### Point defects in crystals that contain hydrogen and their calculated maximum gap near the Fermi level and maximum atomic spin moment

This table gathers calculated values of the maximum gap near the Fermi level and maximum atomic spin moment for 7 point defects in crystals that contain hydrogen. All of them come from mBJ calculations run in VASP 6.6.1. These calculations start from structures relaxed in a preceding step with r2SCAN.

| crystal | crystal structure | defect | max. gap near the Fermi level (eV) | max. spin moment of an atom (μB) |
|---|---|---|---|---|
| KH | rock salt | K interstitial, cell of 33 atoms | 5.3 | 0.03 |
| MgH2 | rutile | Ga-doped, cell of 48 atoms | 4.0 | 0.34 |
| Mg2OsH6 | Fm-3m | Sc-doped, cell of 72 atoms | 3.4 | 0.33 |
| Li3AlH6 | R-3 | Ge-doped, cell of 40 atoms | 3.1 | 0.29 |
| KVH3 | cubic perovskite | Mo-doped, cell of 40 atoms | 2.1 | 2.63 |
| SrCaOsH6 | F-43m | Co-doped, cell of 36 atoms | 1.9 | 0.69 |
| Mg2FeH6 | Fm-3m | Mg vacancy, cell of 35 atoms | 1.8 | 0.56 |

The two properties tend to move in opposite directions: where the maximum atomic spin moment is larger, the maximum gap near the Fermi level is usually smaller. The tendency does not hold for Ga-doped MgH2 and Ge-doped Li3AlH6. Here the crystal with the larger maximum atomic spin moment is Ga-doped MgH2 (0.34 μB against 0.29 μB), but the maximum gap near the Fermi level of Ga-doped MgH2 (4.0 eV) is larger than that of Ge-doped Li3AlH6 (3.1 eV). Looking at the maximum atomic spin moment column, Mo-doped KVH3 stands at the top with 2.63 μB, whereas the K interstitial in KH, at 0.03 μB, has the smallest maximum atomic spin moment of the table.